The following table gathers 9 crystals of space group P4/mmm, together with their density of states near the Fermi level and mean nearest-neighbour distance as calculated at the PBEsol level in VASP 6.6.1. The mean atomic mass is included for comparison. It follows from the formula rather than from any calculation.

```
crystal    DOS within 0.2 eV of the Fermi level (states/eV per atom)  mean nearest-neighbour distance (Å)  mean atomic mass (u)
FeNiAu2                                                          1.3                                2.671                 127.1
La6ZnInC2                                                        1.0                                2.778                 103.8
Ti2ZnPt                                                          1.0                                2.703                  89.0
Mn2Fe5Co3                                                        1.0                                2.412                  56.6
Sc6GaBiC2                                                        0.5                                2.413                  57.2
KNb2BiO6                                                         0.4                                2.180                  53.0
Al3Pt                                                            0.3                                2.706                  69.0
Al4NiCu3                                                         0.2                                2.523                  44.7
Sr2TaBiO6                                                        0.1                                2.228                  66.1
```

Of all the crystals here, La6ZnInC2 has the largest mean nearest-neighbour distance (2.778 Å), while KNb2BiO6 has the smallest (2.180 Å). On the whole, the mean atomic mass rises along with the mean nearest-neighbour distance: where the mean nearest-neighbour distance is larger, the mean atomic mass is usually higher too. Contrary to this tendency, Al4NiCu3 has a larger mean nearest-neighbour distance than Sr2TaBiO6 (2.523 Å against 2.228 Å), while its mean atomic mass is lower (44.7 u against 66.1 u).

The calculations cannot tell us whether each of these crystals can be made, and a few of them exist only on paper.